Data set on crystals that contain gallium: formation energy, basal-plane Drude plasma energy and basal-plane product of resistivity and mean free path

The table below lists the formation energy, basal-plane Drude plasma energy and basal-plane product of resistivity and mean free path of 8 crystals that contain gallium, as calculated with PBEsol in the unnamed plane-wave code.

```
crystal	structure	formation energy (eV/atom)	basal-plane Drude plasma energy (eV)	basal-plane product of resistivity and mean free path (×10⁻¹⁶ Ω m²)
Zn3Ga2	R-3m	0.11	9.8	7.19
Ga3Ag2	P-3m1	0.04	7.7	9.60
Ga2AsP	R-3m	-0.06	7.9	8.20
GaAuPdSb	P3m1	-0.30	6.5	11.73
GaAuPdSn	P3m1	-0.35	7.6	9.24
MgGa3Pt	I4mm	-0.41	7.0	9.59
TaGaN2	P3m1	-0.53	3.8	14.62
BaGa3Pt	I4mm	-0.66	5.5	10.75
```

The lowest formation energy was calculated for BaGa3Pt, -0.66 eV/atom, whereas Zn3Ga2 reaches the highest formation energy in the set, 0.11 eV/atom. When the crystals are compared in pairs, the one with the higher formation energy usually also has the higher basal-plane Drude plasma energy. Compare Ga3Ag2 and Ga2AsP: the formation energy is higher for Ga3Ag2 (0.04 eV/atom against -0.06 eV/atom), whereas the basal-plane Drude plasma energy of Ga3Ag2 is lower (7.7 eV against 7.9 eV). This does not follow the tendency.